Density, formation energy and mean nearest-neighbour distance in a set of crystals that contain bismuth

For 8 crystals that contain bismuth, the density, formation energy and mean nearest-neighbour distance were calculated with PBEsol using VASP 6.6.1, and the results are given below. The column for mean atomic mass follows from the formula of each crystal and does not depend on the calculations.

```
crystal	structure	density (g/cm³)	mean atomic mass (u)	formation energy (eV/atom)	mean nearest-neighbour distance (Å)
AlBiO4	P-42_1m	7.3	50	-1.668	1.95
SrTaPbBiO6	Cm	7.8	78	-2.134	2.09
BaBiO3	R-3	8.0	79	-1.938	2.26
LiBi	NiAs type	8.0	108	-0.207	2.77
BaRh2Bi2	I4/mmm	9.9	152	-0.393	2.85
TiCdBi2	R3m	8.6	145	0.226	2.85
Zr2InBiTe2	P-4m2	8.6	127	-0.632	3.00
BaSrHgBi2	P3m1	7.7	169	-0.694	3.22
```

Crystals with a larger mean nearest-neighbour distance mostly have a higher mean atomic mass as well. Zr2InBiTe2 goes against this tendency: its mean nearest-neighbour distance is larger than that of BaRh2Bi2 (3.00 Å against 2.85 Å), yet its mean atomic mass is lower (127 u against 152 u).

Not all of these crystals are known to be makeable, since some exist only on paper, and calculations of this kind do not settle the question.